Consider the following 13 crystals of two elements. Their densities were calculated using GPAW at the PBE level, and the results are given in the table. The mean atomic mass column is obtained from the formula alone, not from the computed results.

| crystal | mean atomic mass (u) | density (g/cm³) |
|---|---|---|
| YHg (CsCl type) | 145 | 9.28 |
| NaCl (CsCl type) | 29 | 2.26 |
| CuI (wurtzite) | 95 | 5.54 |
| GaP (wurtzite) | 50 | 3.92 |
| KBr (rock salt) | 60 | 2.63 |
| TaSe2 (CdI2 type) | 113 | 7.76 |
| TlCl (CsCl type) | 120 | 6.72 |
| ZnS (zinc blende) | 49 | 4.01 |
| WSi2 (P6_222) | 80 | 9.73 |
| LiHg (CsCl type) | 104 | 9.07 |
| NdN (rock salt) | 79 | 8.19 |
| TiNi (CsCl type) | 53 | 6.47 |
| CeN (rock salt) | 77 | 7.95 |

Of all the crystals listed, WSi2 has the highest density (9.73 g/cm³) and NaCl the lowest (2.26 g/cm³). The density and the mean atomic mass broadly rise together: the crystals with a higher density are, for the most part, those with a higher mean atomic mass. This does not hold for every pair. Although the density of WSi2 (9.73 g/cm³) is higher than that of TlCl (6.72 g/cm³), the mean atomic mass of WSi2 is lower: 80 u against 120 u. Even with its heavier atoms, TlCl is less dense than WSi2. This is explained entirely by the volume per atom, 29.6 Å³ for TlCl compared with 13.6 Å³ for WSi2, because density equals mean atomic mass over volume per atom.